Using PBEsol+D3 as implemented in GPAW 26.7.0, we computed the electron affinity and minimum direct gap of 7 films that contain oxygen, and the table shows them side by side. The atomic positions and cell shapes were taken from r2SCAN relaxations done beforehand.

| crystal | crystal structure | film | electron affinity (eV) | minimum direct gap (eV) |
|---|---|---|---|---|
| SiGeO4(100) | Cmmm | 15.2 Å | 5.1 | 2.85 |
| SnO2(0001) | P3_221 | 10.4 Å | 5.5 | 1.81 |
| Ga2O3(0001) | R-3c | 4.5 Å | 3.7 | 2.38 |
| MgSiO3(0001) | R-3 | 13.7 Å | 0.8 | 4.32 |
| Li2SiO3(110) | Cmc2_1 | 4.7 Å | 1.6 | 3.93 |
| SiO2(001) | rutile | 12.1 Å | 4.1 | 2.41 |
| GaAgO2(11-20) | R-3m | 9.0 Å | 4.6 | 0.69 |

GaAgO2(11-20) has the smallest minimum direct gap in the set, 0.69 eV, while that of MgSiO3(0001) is the largest, at 4.32 eV. Sorting the table by minimum direct gap reveals a broad trend: crystals with a larger minimum direct gap mostly have a smaller electron affinity. The rule does not hold for every pair. SiGeO4(100) has a larger minimum direct gap than Ga2O3(0001) (2.85 eV against 2.38 eV), yet a larger electron affinity (5.1 eV against 3.7 eV). A mean minimum direct gap of 3.38 eV for the 4 crystals that contain silicon stands against 1.63 eV for all the others.